The table lists the formation energy and maximum atomic spin moment of 8 crystals of space group P2_1/c. All values were calculated with PBE in VASP 6.6.1.

```
crystal     formation energy (eV/atom)  max. spin moment of an atom (μB)
CrB3P                            -0.04                              0.00
Y2TiNiO6                         -2.89                              1.53
Na2CuGe2O6                       -1.53                              0.58
Na2CuSi2O6                       -2.13                              0.60
Na2CuC2O6                        -1.48                              0.57
Ba3VP3                           -0.91                              0.25
CoAs2P2                          -0.15                              0.00
BaCo2Si2                         -0.47                              0.00
```

Na2CuC2O6 0.57 μB, Na2CuSi2O6 0.60 μB, Na2CuGe2O6 0.58 μB: one element is replaced by the one below it in the same group. The maximum atomic spin moment follows no single direction. The maximum atomic spin moment tends to fall as the formation energy rises. Some crystals do not follow this. Averaged over the 4 crystals that contain oxygen, the maximum atomic spin moment is 0.82 μB. Averaged over all others, it is 0.06 μB.